## Crystals of space group I-4: calculated band gap and formation energy

The band gap and formation energy shown here for 18 crystals of space group I-4 were obtained by calculation, with r2SCAN as the method and VASP 6.6.1 as the program.

```
crystal,band gap (eV),formation energy (eV/atom)
Tl2HgTe4,0.16,-0.16
Be2GeSnAs4,0.94,-0.24
MgBeGe2As4,0.89,-0.27
MnCuAgSnSe4,0.00,-0.48
VBeAg2Se4,0.00,-0.53
GaInCuAgSe4,0.31,-0.55
GaInAg2S4,1.15,-0.61
ZnCu2SiS4,2.10,-0.69
Mg4HgTe5,2.17,-0.88
Sc2CdTe4,1.74,-0.98
Al2HgS4,2.49,-1.00
InCu2BO4,0.00,-1.38
HfGe2SnO8,3.16,-2.33
ZnAlGaO4,3.27,-2.34
HfTiGe2O8,3.07,-2.69
NaLaW2O8,4.53,-2.76
CaZrTiPbO6,2.94,-3.08
NaLaZrHfO6,4.37,-3.55
```

There is an inverse tendency here: a larger band gap usually comes with a lower formation energy. One exception is Be2GeSnAs4 compared with InCu2BO4. Although the band gap of Be2GeSnAs4 is larger, at 0.94 eV against 0.00 eV, its formation energy of −0.24 eV/atom is higher than the −1.38 eV/atom of InCu2BO4. Averaged over the 3 crystals that contain selenium, the band gap comes to 0.10 eV. For the remaining crystals the mean is 2.20 eV.

These results say nothing about whether every crystal here can be made, and some of them exist only on paper.